## Point defects in crystals that contain oxygen: maximum gap near the Fermi level and maximum atomic spin moment

Listed here are 9 point defects in crystals that contain oxygen, each with its maximum gap near the Fermi level and maximum atomic spin moment as calculated in the unnamed code at the r2SCAN level. Before these calculations, all structures were relaxed with PBE.

| crystal | crystal structure | defect | max. gap near the Fermi level (eV) | max. spin moment of an atom (μB) |
|---|---|---|---|---|
| V2Mn2O7 | C2/m | V vacancy, cell of 32 atoms | 0.980 | 4.10 |
| NiSbO3 | R3 | Cl-doped, cell of 40 atoms | 1.217 | 1.62 |
| Li2MgMn3O8 | R-3m | Mg-on-Mn antisite, cell of 56 atoms | 1.895 | 2.56 |
| Li4SiO4 | P-1 | N-doped, cell of 36 atoms | 3.233 | 0.52 |
| SrMoO4 | I4_1/a | Sr vacancy, cell of 23 atoms | 3.526 | 0.44 |
| TiO2 | P3_121 | F-doped, cell of 27 atoms | 3.651 | 0.20 |
| ZrHfSi2O8 | I-4m2 | Bi-doped, cell of 48 atoms | 3.989 | 0.16 |
| Si2GeO6 | C2 | F interstitial, cell of 37 atoms | 4.260 | 0.50 |
| HfO2 | P2_1/c | La-doped, cell of 24 atoms | 4.470 | 0.50 |

The largest maximum gap near the Fermi level in the table belongs to La-doped HfO2 (4.470 eV), and the smallest to the V vacancy in V2Mn2O7 (0.980 eV). On the whole, the maximum atomic spin moment runs against the maximum gap near the Fermi level: where the maximum gap near the Fermi level is larger, the maximum atomic spin moment tends to be smaller. The tendency does not hold for La-doped HfO2 and F-doped TiO2. Although the maximum gap near the Fermi level of La-doped HfO2 is larger (4.470 eV against 3.651 eV), its maximum atomic spin moment is larger than that of F-doped TiO2 (0.50 μB against 0.20 μB).